### Calculated density, formation energy and mean nearest-neighbour distance across crystals that contain indium

We calculated the density, formation energy and mean nearest-neighbour distance of 17 crystals that contain indium. The method was PET-OMat-S, and the program was UPET. The results fill the table below.

```
crystal      structure  density (g/cm³)  formation energy (eV/atom)  mean nearest-neighbour distance (Å)
InCd3As2P        P-6m2             5.81                        0.02                                2.694
Zr3Ta3In4         Amm2             9.93                        0.13                                2.834
In3NiSn             Cm             7.32                        0.04                                2.839
In2SeS          Pmn2_1             5.08                       −0.50                                2.587
In4CuAg3          Pmm2             8.45                        0.03                                2.863
GaIn2BP4            Pm             4.30                       −0.07                                2.235
InAu2Sb         P2_1/m            11.34                       −0.13                                2.846
AlGa3In2N6        P31m             5.90                       −0.46                                1.969
YIn3        Cu3Au type             7.11                       −0.44                                3.296
Li2InSb         P4/mmm             5.06                       −0.33                                2.981
MnIn2Ni         P4/mmm             8.59                        0.05                                2.760
MgTiIn2S6           R3             3.88                       −0.88                                2.485
Al3Ga2InN6        P3m1             4.90                       −0.84                                1.940
YIn3C3        P6_3/mmc             6.69                        0.48                                2.335
Li6InAuS4          R-3             3.50                       −0.88                                2.404
Ta2In3            P4/m            11.48                        0.26                                2.914
In7AsP6           Imm2             4.70                       −0.23                                2.586
```

As a rule, the formation energy goes up with the density. It is a tendency, not a law. The tendency does not hold for InAu2Sb and YIn3C3. With 11.34 g/cm³ against 6.69 g/cm³, InAu2Sb has the higher density, but with −0.13 eV/atom against 0.48 eV/atom, its formation energy is lower. On average, the formation energy is −0.75 eV/atom for the 3 crystals that contain sulfur, and −0.11 eV/atom for the others.